The shear modulus, longitudinal speed of sound, bulk modulus and formation energy of 11 crystals that contain barium, calculated at the PBEsol level with VASP 6.6.1, are listed in the table.

```
crystal             structure  shear modulus (GPa)  longitudinal speed of sound (km/s)  bulk modulus (GPa)  formation energy (eV/atom)
BaMg2Tl               Heusler                   13                                 2.8                  27                      -0.150
BaSn                     Cmcm                   16                                 3.1                  32                      -0.742
Ba4Te3S                 Pm-3m                   19                                 3.5                  34                      -1.820
Ba4Se3S                 Pm-3m                   24                                 3.8                  42                      -2.082
BaAuBi               P6_3/mmc                   24                                 2.9                  45                      -0.803
Ba2Mg4Bi3As                Cm                   25                                 3.5                  38                      -0.705
BaSr3Sb2O                I4mm                   26                                 3.9                  41                      -1.639
BaNaF3       cubic perovskite                   33                                 4.7                  64                      -3.295
BaTiS3                    R3m                   35                                 5.2                  71                      -1.689
BaSr2O3                  Cmcm                   40                                 5.0                  85                      -2.697
Ba2ZrTaO6               Fm-3m                   93                                 6.3                 177                      -3.200
```

In most cases, the formation energy is lower where the longitudinal speed of sound is higher. An exception is provided by Ba2Mg4Bi3As and BaAuBi: Ba2Mg4Bi3As has the higher longitudinal speed of sound (3.5 km/s against 2.9 km/s), yet its formation energy is higher (-0.705 eV/atom against -0.803 eV/atom).